The density, lattice thermal conductivity at 300 K and volume per atom in the following table are calculated values. They were obtained with PET-MAD-S 1.6+D3(BJ) in UPET 0.3.1 for 18 crystals of space group R3m.

| crystal | density (g/cm³) | lattice thermal conductivity at 300 K (W/(m K)) | volume per atom (Å³) |
|---|---|---|---|
| SiC | 3.3 | 403.48 | 10.24 |
| TiSiC2 | 3.6 | 156.30 | 11.54 |
| MgTe | 3.8 | 10.68 | 33.13 |
| AlGa4P5 | 3.8 | 56.20 | 19.99 |
| AlBAs2 | 4.3 | 83.22 | 18.01 |
| KNbO3 | 4.6 | 8.86 | 12.93 |
| Mg2Cd3Te5 | 5.0 | 4.06 | 33.94 |
| AlGa4As5 | 5.0 | 31.77 | 22.47 |
| AlGa4Sb5 | 5.3 | 38.28 | 28.55 |
| Zn2CdHgS4 | 5.4 | 1.23 | 22.16 |
| AlGa4N5 | 5.6 | 134.22 | 11.09 |
| ZnCd4Te3Se2 | 5.7 | 3.18 | 30.68 |
| Zn2Cd3Te5 | 5.8 | 3.73 | 31.82 |
| Cd4HgTe3Se2 | 6.2 | 1.11 | 32.14 |
| Zn2CdHgSe4 | 6.2 | 1.06 | 25.45 |
| Zn2CdHgTe4 | 6.3 | 2.04 | 31.24 |
| Cd3Hg2Te5 | 6.6 | 1.22 | 34.65 |
| WTeS | 8.9 | 20.77 | 21.26 |

The lattice thermal conductivity at 300 K ranges from 1.06 W/(m K) for Zn2CdHgSe4 to 403.48 W/(m K) for SiC. Crystals with a higher lattice thermal conductivity at 300 K tend to have a smaller volume per atom. Mg2Cd3Te5 and Zn2CdHgSe4 go against this tendency. The lattice thermal conductivity at 300 K is 4.06 W/(m K) for Mg2Cd3Te5 and 1.06 W/(m K) for Zn2CdHgSe4, so it is higher for Mg2Cd3Te5, but the volume per atom of Mg2Cd3Te5 is larger: 33.94 Å³ compared with 25.45 Å³. Zn2CdHgS4 (lattice thermal conductivity at 300 K 1.23 W/(m K), volume per atom 22.16 Å³) and Cd3Hg2Te5 (lattice thermal conductivity at 300 K 1.22 W/(m K), volume per atom 34.65 Å³) show that two crystals with nearly equal lattice thermal conductivity at 300 K can differ clearly in volume per atom.